**Band gap, electron affinity and ionisation energy of films with (001) faces**

The band gap, electron affinity and ionisation energy of 15 films with (001) faces were calculated with HSE06@PBE, using GPAW 26.7.0, and are collected in the table. The crystal structures had been relaxed beforehand with r2SCAN.

| crystal | crystal structure | film | band gap (eV) | electron affinity (eV) | ionisation energy (eV) |
|---|---|---|---|---|---|
| PbSe(001) | rock salt | 12.4 Å | 1.431 | 3.33 | 4.8 |
| AlAs(001) | Pa-3 | 10.4 Å | 1.897 | 3.85 | 5.7 |
| GeO2(001) | rutile | 4.3 Å | 2.283 | 5.96 | 8.2 |
| RbBSe3(001) | P2_1/c | 11.9 Å | 2.545 | 2.75 | 5.3 |
| Na3SbS4(001) | I-43m | 17.8 Å | 3.102 | 3.79 | 6.9 |
| BaO(001) | rock salt | 11.0 Å | 3.306 | 0.93 | 4.2 |
| MgC2(001) | I4/mmm | 14.1 Å | 3.341 | 4.28 | 7.6 |
| LuAgSe2(001) | P2_12_12_1 | 6.7 Å | 3.394 | 3.48 | 6.9 |
| CaSe(001) | rock salt | 5.9 Å | 3.659 | 1.83 | 5.5 |
| MgInBr3(001) | Pnma | 7.6 Å | 3.858 | 2.76 | 6.6 |
| TaInO4(001) | P2/c | 7.8 Å | 4.335 | 3.51 | 7.8 |
| HfO2(001) | Pbca | 15.1 Å | 5.092 | 3.26 | 8.4 |
| CaMoO4(001) | I4_1/a | 5.7 Å | 5.511 | 3.01 | 8.5 |
| BeO(001) | P4_2/mnm | 5.4 Å | 7.006 | 1.38 | 8.4 |
| NaBF4(001) | Cmcm | 13.8 Å | 10.071 | 1.03 | 11.1 |

The ionisation energy ranges from 4.2 eV for BaO(001) to 11.1 eV for NaBF4(001). The data show a tendency for the ionisation energy to be higher in crystals whose band gap is larger. CaSe(001) and GeO2(001) run counter to this trend. The band gap is 3.659 eV for CaSe(001) and 2.283 eV for GeO2(001), whereas the ionisation energy is 5.5 eV and 8.2 eV, so that the ionisation energy of CaSe(001) is lower despite its larger band gap.